## Computed values of shear modulus, elastic constant C12 and formation energy in crystals of space group P-43m

The workflow computed shear modulus, elastic constant C12 and formation energy for 11 crystals of space group P-43m. It used PET-OMAD-S as the method and UPET as the program. The results are collected in the following table. The column for mean atomic mass does not come from the calculations. It is derived from the formula of each crystal.

\begin{tabular}{lrrrr}
\hline
crystal & mean atomic mass (u) & shear modulus (GPa) & C12 (GPa) & formation energy (eV/atom) \\
\hline
GaIn3N4 & 59 & 60.24 & 117.11 & -0.130 \\
Si3As4 & 55 & 41.25 & 42.06 & -0.017 \\
Y3GaN4 & 49 & 29.13 & 111.12 & -1.212 \\
AlIn3Sb4 & 107 & 21.80 & 32.13 & -0.081 \\
Li2Zn3Te4 & 80 & 15.85 & 28.19 & -0.583 \\
K4TiSe4 & 58 & 9.03 & 8.25 & -1.171 \\
Y3ZnTlP4 & 73 & 8.60 & 32.15 & -0.757 \\
Rb4TiSe4 & 78 & 7.92 & 7.53 & -1.164 \\
Mg3Cu3Sb4 & 75 & 7.22 & 51.87 & -0.003 \\
Cs4TiSe4 & 99 & 6.23 & 7.20 & -1.214 \\
Na3LiI4 & 73 & 2.10 & 9.96 & -1.302 \\
\hline
\end{tabular}

The highest elastic constant C12 in the table is that of GaIn3N4, 117.11 GPa. The lowest is that of Cs4TiSe4, 7.20 GPa. The elastic constant C12 and the shear modulus mostly rise together. Where the elastic constant C12 is higher, the shear modulus is usually higher too.

Compare Mg3Cu3Sb4 with Li2Zn3Te4. The elastic constant C12 is 51.87 GPa for Mg3Cu3Sb4 and 28.19 GPa for Li2Zn3Te4, so it is higher for Mg3Cu3Sb4. The shear modulus is 7.22 GPa for Mg3Cu3Sb4 and 15.85 GPa for Li2Zn3Te4, which is lower for Mg3Cu3Sb4. The mean elastic constant C12 is 7.66 GPa for the 3 crystals that contain selenium and 53.07 GPa for all others.